For 7 films that contain titanium, the band gap, ionisation energy and electron affinity were calculated with PBEsol in GPAW. The results are listed in the table below. The crystal structures were relaxed beforehand with r2SCAN.

```
crystal         crystal structure    film  band gap (eV)  ionisation energy (eV)  electron affinity (eV)
TiSiO4(010)                  Cmmm   9.4 Å          0.497                     7.3                   6.850
ZrHfTi2O8(010)               Imm2  10.1 Å          1.824                     7.1                   5.302
TiO2(010)                    Pbca   4.6 Å          3.226                     8.1                   4.862
HfTiO4(010)              P2_12_12  10.1 Å          2.736                     6.8                   4.035
TiRhAs(110)          half-Heusler   4.1 Å          0.281                     4.3                   3.979
TiRuTe(110)          half-Heusler   8.6 Å          0.295                     4.1                   3.834
CdTiO3(10-11)                 R-3  17.4 Å          2.632                     6.2                   3.542
```

The ionisation energy ranges from 4.1 eV for TiRuTe(110) to 8.1 eV for TiO2(010). As a rule, a higher ionisation energy goes with a larger electron affinity, though not in every case. TiO2(010) and TiSiO4(010) run against this tendency. Although the ionisation energy of TiO2(010) is higher, 8.1 eV as against 7.3 eV, its electron affinity (4.862 eV) is smaller than that of TiSiO4(010) (6.850 eV).